For 11 films that contain manganese, the density of states near the Fermi level and maximum atomic spin moment below were calculated with r2SCAN in the unnamed code. Before these calculations, each structure was relaxed with PBE.

```
crystal            crystal structure                     film  DOS within 0.2 eV of the Fermi level (states/eV per atom)  max. spin moment of an atom (μB)
MnFeB8(110)                     P2/m                    7.5 Å                                                       0.22                             0.885
NbMnSi2Ge2(100)                    –   8 Å, Si at the surface                                                       0.44                             2.611
MnFe6(100)                      C2/m                   10.1 Å                                                       0.87                             3.073
Mn2SiGe(100)                    P2_1                   13.8 Å                                                       0.44                             3.213
LaMn2Si2(101)                 I4/mmm                   11.3 Å                                                       0.65                             3.216
NbMnGe2Pb2(100)                    –   8 Å, Pb at the surface                                                       0.73                             3.379
MnFe2Co(010)                    Imm2                    8.1 Å                                                       0.80                             3.633
MnTe2(001)                         –   8 Å, Mn at the surface                                                       0.37                             3.647
Mn4Al6Co5Ni5(110)                  –  10 Å, Mn at the surface                                                       0.52                             3.759
MnCo2Pd(110)                    P4mm                    7.8 Å                                                       0.60                             4.162
Mn3CdTe4(10-10)                P-3m1                    7.3 Å                                                       0.50                             4.323
```

There is no evident relation between maximum atomic spin moment and density of states near the Fermi level in these data.